This table collects calculated band gaps for 13 crystals that contain indium. The calculations were carried out in FLEUR with PBE. The crystal structures had already been relaxed with PBEsol before these calculations were done. The column for mean atomic mass follows from the formula alone and did not need any calculation.

| crystal | structure | mean atomic mass (u) | band gap (eV) |
|---|---|---|---|
| InSe | rock salt | 96.9 | 0.000 |
| Ga3In3Sb2P4 | P3m1 | 76.8 | 0.000 |
| InSn | CsCl type | 116.8 | 0.000 |
| In6Au2Bi | P-3m1 | 143.5 | 0.000 |
| InAg7Au2Sn2 | Amm2 | 125.1 | 0.000 |
| AlIn3As4 | P-43m | 83.9 | 0.286 |
| AlIn2N3 | Imm2 | 49.8 | 0.599 |
| Y3ScGaInN6 | Cm | 48.4 | 1.093 |
| AlIn3P4 | P-4m2 | 61.9 | 1.165 |
| Ga4InP5 | R3m | 54.9 | 1.178 |
| YSc4In3N8 | Pm | 45.3 | 1.205 |
| Y2AlIn2N5 | R-3m | 50.4 | 1.458 |
| ScAl2InN4 | R-3m | 33.7 | 1.537 |

With nearly equal mean atomic mass, 49.8 u for AlIn2N3 and 50.4 u for Y2AlIn2N5, the two crystals still have a clearly different band gap, 0.599 eV and 1.458 eV. Broadly speaking, the band gap falls as the mean atomic mass rises, though there are some exceptions. AlIn3P4 and AlIn2N3 are a case where the tendency fails, since AlIn3P4 has the higher mean atomic mass (61.9 u compared with 49.8 u) but a band gap that is larger (1.165 eV compared with 0.599 eV). Averaged over the 5 crystals that contain nitrogen, the band gap is 1.178 eV, compared with 0.329 eV for the rest.

The calculations say nothing about whether all these crystals can be made, and a number of them exist only on paper.